### Worked example: minimum direct gap, ionisation energy and electron affinity of films that contain lithium

For this exercise we take 7 films that contain lithium and tabulate their minimum direct gap, ionisation energy and electron affinity. Every value was calculated with HSE06@PBE, using GPAW. All geometries were taken from earlier relaxations with PBEsol.

```
crystal,crystal structure,film,minimum direct gap (eV),ionisation energy (eV),electron affinity (eV)
LiAuF6(10-10),R-3,5.8 Å,2.882,9.77,6.90
Na3LiS4(11-20),P-6m2,10.8 Å,2.245,4.86,2.66
LiAlS2(11-20),P3m1,5.6 Å,4.087,7.09,3.09
Li2ZrN2(10-11),P-3m1,7.5 Å,2.397,4.10,1.93
Li4PC2N3(110),Amm2,4.0 Å,4.087,5.49,1.41
Li4SiGeO6(010),Cm,14.2 Å,6.073,7.35,1.39
LiBr(001),rock salt,10.8 Å,6.111,7.40,1.34
```

Looking down the minimum direct gap column, the values run from 2.245 eV for Na3LiS4(11-20) up to 6.111 eV for LiBr(001). As a general tendency, where the electron affinity is larger, the minimum direct gap is smaller. This does not hold for every pair. Although the electron affinity of LiAuF6(10-10) (6.90 eV) is larger than that of Na3LiS4(11-20) (2.66 eV), the minimum direct gap of LiAuF6(10-10) is larger: 2.882 eV against 2.245 eV. Li4PC2N3(110) and Li4SiGeO6(010) have almost the same electron affinity, 1.41 eV and 1.39 eV, but clearly different minimum direct gaps: 4.087 eV and 6.073 eV.